**Crystals that contain nitrogen: calculated longitudinal speed of sound, minimum optical phonon frequency, electron–phonon coupling constant and elastic constant C12**

The table lists the longitudinal speed of sound, minimum optical phonon frequency, electron–phonon coupling constant and elastic constant C12 of 8 crystals that contain nitrogen, as calculated at the PBEsol level with the unnamed plane-wave code.

```
crystal            longitudinal speed of sound (km/s)  min. optical phonon at Γ (cm⁻¹)  electron–phonon coupling λ  C12 (GPa)
TaNb5N6 (P-6m2)                                   8.1                            83.71                        0.19     222.82
ZrNb2VN4 (P3m1)                                   8.4                           112.04                        0.20     188.69
Hf2InN (P6_3/mmc)                                 4.8                            50.39                        0.33      80.65
Hf2AlN (R-3m)                                     5.2                           105.65                        0.37      68.20
TiMoN2 (P312)                                     9.2                           153.12                        0.39     208.74
TiNbN2 (P-6m2)                                    8.9                           202.26                        0.42     187.50
TiV2N (P4/nmm)                                    7.6                           118.85                        0.47     178.75
Zr2Ta2CN (P3m1)                                   5.2                            57.81                        0.59     128.92
```

The minimum optical phonon frequency and the longitudinal speed of sound are found to rise together in most cases. Not every pair fits. For Hf2AlN the minimum optical phonon frequency is 105.65 cm⁻¹ and the longitudinal speed of sound is 5.2 km/s. For TaNb5N6 they are 83.71 cm⁻¹ and 8.1 km/s. The longitudinal speed of sound of Hf2AlN is lower, although its minimum optical phonon frequency is higher. Of all entries, TiNbN2 has the highest minimum optical phonon frequency and Hf2InN the lowest, with 202.26 cm⁻¹ and 50.39 cm⁻¹ respectively.